**Results for crystals of space group I-42d: longitudinal speed of sound, heat capacity at 300 K and linear thermal expansion coefficient at 300 K**

For 12 crystals of space group I-42d, the longitudinal speed of sound, heat capacity at 300 K and linear thermal expansion coefficient at 300 K were calculated with PBEsol using VASP, and the results are gathered in the following table.

| crystal | longitudinal speed of sound (km/s) | isobaric heat capacity at 300 K (J/(K·mol of atoms)) | linear thermal expansion at 300 K (×10⁻⁶/K) |
|---|---|---|---|
| Al2AsP | 6.66 | 21 | 2.97 |
| MgGeN2 | 7.72 | 17 | 3.86 |
| LiGaS2 | 5.06 | 22 | 9.00 |
| CuPN2 | 8.24 | 16 | 6.54 |
| TlCuSe2 | 3.41 | 24 | 7.29 |
| Mg2TeS | 4.56 | 23 | 3.90 |
| LiInTe2 | 2.87 | 24 | 7.69 |
| CuBS2 | 7.22 | 20 | 7.01 |
| GaCuS2 | 5.55 | 23 | 7.45 |
| CuInS2 | 4.79 | 23 | 6.73 |
| NaPN2 | 8.88 | 16 | 7.01 |
| BeSnSb2 | 4.08 | 22 | 5.48 |

Within this set, NaPN2 has the highest longitudinal speed of sound, at 8.88 km/s, whereas LiInTe2 has the lowest longitudinal speed of sound, at 2.87 km/s. Broadly speaking, the heat capacity at 300 K falls as the longitudinal speed of sound rises in this set, so that crystals with a higher longitudinal speed of sound mostly show a lower heat capacity at 300 K. GaCuS2 runs against this tendency: its longitudinal speed of sound of 5.55 km/s is higher than that of BeSnSb2 (4.08 km/s), yet its heat capacity at 300 K, 23 J/(K·mol of atoms), is higher than the 22 J/(K·mol of atoms) found for BeSnSb2.